# Crystals of three elements compared by degree of spin polarisation near the Fermi level and maximum atomic spin moment

The table below gives the calculated degree of spin polarisation near the Fermi level and maximum atomic spin moment of 6 crystals of three elements, obtained with TPSS in VASP 6.6.1. The geometries used here come from an earlier relaxation with rev-vdW-DF2.

| crystal | structure | degree of spin polarisation (%) | max. spin moment of an atom (μB) |
|---|---|---|---|
| VMoTe4 | P-6m2 | 31 | 0.941 |
| ReMoTe4 | P-6m2 | 39 | 0.671 |
| VMoS4 | P-6m2 | 44 | 0.798 |
| ReSnSe4 | P-3m1 | 57 | 0.907 |
| ReSnS4 | P3m1 | 78 | 0.798 |
| PtReSe4 | P3m1 | 80 | 0.870 |

At the top end, PtReSe4 reaches a degree of spin polarisation near the Fermi level of 80 %, and at the bottom end VMoTe4 has 31 %. Knowing the degree of spin polarisation near the Fermi level of a crystal here says little about its maximum atomic spin moment. Of the crystals listed, 3 contain molybdenum. Their mean degree of spin polarisation near the Fermi level is 38 %, compared with 72 % for the rest.